Using GPAW and LDA, we calculated the density, maximum zone-centre phonon frequency without LO shift, formation energy and minimum optical phonon frequency of 7 crystals that contain copper, and the table that follows lists them for each crystal.

| crystal | density (g/cm³) | max. phonon at Γ, no LO shift (cm⁻¹) | formation energy (eV/atom) | min. optical phonon at Γ (cm⁻¹) |
|---|---|---|---|---|
| Ti2CuMo (Heusler) | 7.51 | 258.8 | −0.138 | 189 |
| TiCu2Pt (Heusler) | 11.92 | 252.2 | −0.341 | 164 |
| TaGaCu2 (Heusler) | 11.77 | 193.9 | 0.073 | 155 |
| NiCuSn (I4/mmm) | 9.58 | 245.1 | −0.156 | 101 |
| Ga2CuIr (Heusler) | 12.34 | 193.4 | −0.201 | 99 |
| Ga2Cu (P4/mmm) | 7.65 | 254.6 | −0.106 | 75 |
| GaCu2BSe4 (I-4) | 5.88 | 552.5 | −0.289 | 69 |

If you plot the maximum zone-centre phonon frequency without LO shift against the density, most points follow a falling trend, so a higher density usually means a lower maximum zone-centre phonon frequency without LO shift. Contrary to this tendency, TiCu2Pt has a higher density than TaGaCu2 (11.92 g/cm³ against 11.77 g/cm³), while its maximum zone-centre phonon frequency without LO shift is higher (252.2 cm⁻¹ against 193.9 cm⁻¹). The density is highest for Ga2CuIr, at 12.34 g/cm³, and lowest for GaCu2BSe4, at 5.88 g/cm³.